A table of density and volume per atom for crystals that contain antimony

Here we summarize PBE calculations in the unnamed plane-wave code of the density and volume per atom for 8 crystals that contain antimony. The column with the mean atomic mass needs no calculation, since it follows from the formula.

| crystal | structure | mean atomic mass (u) | density (g/cm³) | volume per atom (Å³) |
|---|---|---|---|---|
| Bi3Sb2 | P-3m1 | 174.1 | 8.4 | 34.61 |
| GaSb | NiAs type | 95.7 | 6.5 | 24.55 |
| GaIn3Sb2N2 | Pm | 85.7 | 6.3 | 22.66 |
| SbI2 | I4/mmm | 125.2 | 6.0 | 34.91 |
| SbSe2 | P4/mmm | 93.2 | 5.7 | 27.34 |
| Sb6Se | Pm-3m | 115.6 | 3.2 | 59.39 |
| AlInSbN2 | Pmm2 | 58.3 | 3.1 | 31.56 |
| Al3B2Sb | P6/mmm | 37.4 | 2.9 | 21.59 |

The volume per atom spans from 21.59 Å³ for Al3B2Sb to 59.39 Å³ for Sb6Se. On the whole, a larger volume per atom goes with a higher mean atomic mass, but not in every case. Compare Sb6Se and Bi3Sb2. The volume per atom is larger for Sb6Se (59.39 Å³ against 34.61 Å³), but the mean atomic mass of Sb6Se is lower (115.6 u against 174.1 u), contrary to the trend.